**Crystals of three elements compared by Poisson's ratio, longitudinal speed of sound, transverse speed of sound and mean nearest-neighbour distance**

Listed here are 8 crystals of three elements with their Poisson's ratio, longitudinal speed of sound, transverse speed of sound and mean nearest-neighbour distance, all calculated at the HSE06 level using the unnamed code.

| crystal | Poisson's ratio | longitudinal speed of sound (km/s) | transverse speed of sound (km/s) | mean nearest-neighbour distance (Å) |
|---|---|---|---|---|
| BaAsF (Cmcm) | 0.2688 | 3.9 | 2.192 | 2.589 |
| CdGeSe2 (P4/mmm) | 0.2643 | 4.3 | 2.425 | 2.818 |
| Zr2TeSe (Amm2) | 0.2430 | 5.3 | 3.076 | 2.778 |
| CdSnO3 (R3c) | 0.3011 | 6.2 | 3.296 | 2.077 |
| WSiGe (I4mm) | 0.1621 | 6.5 | 4.143 | 2.613 |
| TeSeO6 (R-3) | 0.1130 | 7.3 | 4.838 | 1.795 |
| ZrTaC2 (R-3m) | 0.2021 | 7.5 | 4.588 | 2.259 |
| NbAl5Co4 (P4/mmm) | 0.2158 | 7.6 | 4.592 | 2.475 |

TeSeO6 has the highest transverse speed of sound in the table (4.838 km/s), and BaAsF the lowest transverse speed of sound (2.192 km/s). The longitudinal speed of sound generally follows the transverse speed of sound: where one is higher, the other is usually higher. Compare TeSeO6 and ZrTaC2: 4.838 km/s against 4.588 km/s for the transverse speed of sound, but 7.3 km/s against 7.5 km/s for the longitudinal speed of sound, so the longitudinal speed of sound of TeSeO6 is lower despite its higher transverse speed of sound.